# Results for crystals that contain zinc: Young's modulus and bulk modulus

This table gives calculated values of the Young's modulus and bulk modulus for 7 crystals that contain zinc. All calculations were carried out with PET-OMAD-S in UPET.

| crystal | Young's modulus (GPa) | bulk modulus (GPa) |
|---|---|---|
| MgZnCd4Te4Se2 (P3m1) | 39.83 | 43.2 |
| ZnGeSb2 (I-42d) | 63.76 | 49.4 |
| Mg2ZnSi2 (P2/c) | 50.88 | 58.5 |
| Zn3SnTe4 (P4/mmm) | 53.88 | 55.9 |
| Hf4ZnAl4Ga2Ag (P-1) | 191.24 | 117.3 |
| MgZnW2N4 (Imm2) | 378.36 | 259.6 |
| ZrZnIr2 (Heusler) | 186.90 | 212.0 |

The Young's modulus ranges from 39.83 GPa for MgZnCd4Te4Se2 to 378.36 GPa for MgZnW2N4. The Young's modulus and the bulk modulus broadly move together. A crystal with a higher Young's modulus will usually have a higher bulk modulus, though not always. The trend does not hold everywhere. Compare ZnGeSb2 and Mg2ZnSi2, with a Young's modulus of 63.76 GPa and 50.88 GPa respectively. Although ZnGeSb2 has the higher Young's modulus, its bulk modulus of 49.4 GPa is lower than the 58.5 GPa found for Mg2ZnSi2.

Some of the crystals considered here are hypothetical, and calculations of this sort do not reveal which of them could be made.